We report the effective hole mass, effective electron mass and formation energy of 9 crystals of three elements, calculated at the PBE level with VASP.

\begin{tabular}{lrrrr}
\hline
crystal & structure & hole mass (mₑ) & electron mass (mₑ) & formation energy (eV/atom) \\
\hline
Ga3In2N5 & C2 & 0.170 & 0.1 & -0.210 \\
ZnCd5Se6 & R3 & 0.182 & 0.1 & -0.629 \\
ScInN2 & P-3m1 & 0.424 & 0.4 & -0.787 \\
AuBS2 & I-42d & 0.670 & 0.2 & -0.063 \\
NaAuSe & Cmme & 0.999 & 0.5 & -0.532 \\
GaInS3 & Cm & 1.127 & 0.2 & -0.513 \\
K3ICl2 & P-6m2 & 1.211 & 0.4 & -1.797 \\
Zr3HfO8 & Pmmm & 2.056 & 0.9 & -3.411 \\
Ba2MgCl6 & P-3m1 & 4.059 & 0.5 & -2.218 \\
\hline
\end{tabular}

Values of the effective hole mass range from 0.170 mₑ for Ga3In2N5 to 4.059 mₑ for Ba2MgCl6. In broad terms, the effective electron mass tends to be larger where the effective hole mass is larger. One exception is GaInS3 relative to ScInN2. The effective hole mass is 1.127 mₑ for GaInS3 and 0.424 mₑ for ScInN2, but the effective electron mass of GaInS3, 0.2 mₑ, is smaller than the 0.4 mₑ of ScInN2.